For 16 crystals of space group I4/m that contain oxygen, band gaps were calculated with HSE06, using VASP 6.6.1. The table gives the results. Before these calculations, all structures had been relaxed with PBEsol. Mean atomic mass is a property of the formula, not a result of these runs.

| crystal | mean atomic mass (u) | band gap (eV) |
|---|---|---|
| TaPb2BiO6 | 90 | 2.3 |
| Ba2HfPbO6 | 76 | 3.8 |
| HfTiPb2O6 | 74 | 3.5 |
| ScTaPb2O6 | 74 | 3.4 |
| Ba2SnPbO6 | 70 | 1.3 |
| Ba2ZrPbO6 | 67 | 3.7 |
| ZrTiPb2O6 | 65 | 3.4 |
| Sr2NbBiO6 | 57 | 3.1 |
| Sr2HfSnO6 | 57 | 5.9 |
| Sr2HfTiO6 | 50 | 4.3 |
| Sr2ZrSnO6 | 48 | 6.0 |
| Sr2NbRuO6 | 47 | 0.0 |
| La2ScAlO6 | 45 | 5.0 |
| Sr2TiSnO6 | 44 | 4.7 |
| Ca2TiPbO6 | 43 | 3.0 |
| Sr2TiRuO6 | 42 | 0.0 |

No clear link between mean atomic mass and band gap appears here. No steady trend in band gap appears down the group: Sr2TiSnO6 4.7 eV, Sr2ZrSnO6 6.0 eV, Sr2HfSnO6 5.9 eV.